Density and mean nearest-neighbour distance of crystals of space group P2_1/c

The table below lists the density and mean nearest-neighbour distance of 13 crystals of space group P2_1/c, as calculated with PET-OMat-S+D3(BJ) in UPET 0.3.1. Mean atomic masses are fixed by the chemical formula and therefore require no calculation.

| crystal | density (g/cm³) | mean nearest-neighbour distance (Å) | mean atomic mass (u) |
|---|---|---|---|
| AlH3O3 | 2.6 | 1.112 | 11.14 |
| NaBH4O4 | 2.0 | 1.170 | 10.18 |
| SnSiO4 | 5.9 | 1.825 | 35.13 |
| VTeO4 | 5.3 | 1.880 | 40.42 |
| CuAgF4 | 5.3 | 1.907 | 41.23 |
| SrSiN2 | 4.4 | 1.942 | 35.93 |
| SiS2 | 2.3 | 2.138 | 30.74 |
| CuTe2Cl | 5.8 | 2.444 | 88.55 |
| YCuSe2 | 6.4 | 2.519 | 77.60 |
| RhSb2 | 8.8 | 2.613 | 115.48 |
| BiBr3 | 5.3 | 2.883 | 112.17 |
| InTeI | 5.8 | 2.896 | 123.11 |
| CsInTe3 | 5.2 | 3.006 | 126.11 |

At the upper end of the range of mean nearest-neighbour distances stands CsInTe3 with 3.006 Å, and at the lower end AlH3O3 with 1.112 Å. As a rule, those crystals whose mean nearest-neighbour distance is larger also have a mean atomic mass that is higher. An exception is SiS2 compared with VTeO4. Its mean nearest-neighbour distance is larger: 2.138 Å versus 1.880 Å. Its mean atomic mass is lower: 30.74 u versus 40.42 u.